### On the volume per atom and density of crystals that contain iodine

Here we turn to 11 crystals that contain iodine. Their volume per atom and density, as listed in the table, come from calculations with PBE performed in VASP 6.6.1. Strictly speaking, the mean atomic mass is not an outcome of the calculations but a consequence of the composition given by the formula.

| crystal | structure | mean atomic mass (u) | volume per atom (Å³) | density (g/cm³) |
|---|---|---|---|---|
| Al3S4I | P-62m | 42.0 | 30.30 | 2.30 |
| Na4ICl3 | P1 | 40.7 | 26.38 | 2.56 |
| Na4ICl3 | P4/mmm | 40.7 | 25.15 | 2.68 |
| Al3S4I | R-3m | 42.0 | 21.70 | 3.21 |
| Cd2I3 | Pmmm | 121.1 | 54.39 | 3.70 |
| ScTeI4 | Cmmm | 113.4 | 47.31 | 3.98 |
| CsI | P4mm | 129.9 | 50.78 | 4.25 |
| Cd3I2 | P-3m1 | 118.2 | 42.52 | 4.62 |
| Ge4I | Im-3m | 83.5 | 29.06 | 4.77 |
| TmI4 | P6mm | 135.3 | 46.67 | 4.81 |
| TaI | R-3m | 153.9 | 23.58 | 10.84 |

Where the mean atomic mass is higher, the density is usually higher too. The tendency is not without exceptions. Thus Cd2I3 has a higher mean atomic mass than Ge4I (121.1 u against 83.5 u), yet its density is lower: 3.70 g/cm³ compared with 4.77 g/cm³. In Cd2I3 each atom occupies more space than in Ge4I, at 54.39 Å³ compared with 29.06 Å³. That alone explains why Cd2I3 is the less dense crystal, even with its heavier atoms, since density is mean atomic mass divided by volume per atom.